Computed volume per atom and density for a set of crystals of space group P3m1 that contain sulfur

For 9 crystals of space group P3m1 that contain sulfur, the table reports volume per atom and density as obtained from calculations with LDA. These calculations were carried out in VASP 6.6.1. The column of mean atomic masses is derived from the formulas, not from the calculations.

```
crystal	volume per atom (Å³)	density (g/cm³)	mean atomic mass (u)
ReWSeS3	17.66	8.5	90.9
Hg8Te4Se3S	30.44	8.1	149.0
W3MoSeS7	17.46	7.5	79.2
NbWSe2S2	18.88	7.3	83.1
GaAuSeS	22.61	6.9	94.4
CdHgS2	24.45	6.4	94.3
Cu2SeS	17.21	5.7	59.5
In4Se3S	27.09	5.6	91.0
TiSn2Se3S3	21.90	5.2	68.7
```

Across the table, the volume per atom is largest for Hg8Te4Se3S and smallest for Cu2SeS. The two values are 30.44 Å³ and 17.21 Å³. The data show a tendency for the volume per atom and the mean atomic mass to move together. A crystal with a larger volume per atom mostly has a higher mean atomic mass. In4Se3S runs against this tendency when compared with GaAuSeS. Its volume per atom is larger, with 27.09 Å³ as opposed to 22.61 Å³. Its mean atomic mass, however, is lower, with 91.0 u as opposed to 94.4 u. TiSn2Se3S3 likewise breaks the pattern relative to ReWSeS3. It has the larger volume per atom of the two, 21.90 Å³ compared with 17.66 Å³. Its mean atomic mass is nonetheless lower, 68.7 u compared with 90.9 u. A mean volume per atom of 18.00 Å³ is found for the 3 crystals that contain tungsten. The other crystals give a mean of 23.95 Å³.